## A computational survey of mean nearest-neighbour distance, formation energy, density and density of states near the Fermi level in crystals of space group P-62m

This table collects LDA results for the mean nearest-neighbour distance, formation energy, density and density of states near the Fermi level of 7 crystals of space group P-62m. I performed the calculations with Quantum ESPRESSO.

| crystal | mean nearest-neighbour distance (Å) | formation energy (eV/atom) | density (g/cm³) | DOS within 0.2 eV of the Fermi level (states/eV per atom) |
|---|---|---|---|---|
| NiRu2 | 2.546 | 0.12 | 11.8 | 1.10 |
| Zr6TiTe2 | 2.817 | -0.50 | 7.5 | 0.78 |
| CoRu2 | 2.535 | 0.09 | 12.0 | 1.14 |
| Zr6NiTe2 | 2.772 | -0.66 | 7.9 | 0.60 |
| Zr6MnTe2 | 2.767 | -0.57 | 7.9 | 1.01 |
| Zr6FeTe2 | 2.760 | -0.63 | 7.9 | 0.83 |
| Zr3Al3Cu2Pt | 2.576 | -0.69 | 7.7 | 0.49 |

I find the highest formation energy for NiRu2 and the lowest for Zr3Al3Cu2Pt, at 0.12 eV/atom and -0.69 eV/atom respectively. Crystals with a higher formation energy tend to have a higher density of states near the Fermi level as well. An exception is found for NiRu2 and CoRu2: the formation energy of NiRu2 is higher (0.12 eV/atom against 0.09 eV/atom), yet its density of states near the Fermi level is lower (1.10 states/eV per atom against 1.14 states/eV per atom). Averaged over the 4 crystals that contain tellurium, the formation energy is -0.59 eV/atom. The remaining crystals average -0.16 eV/atom.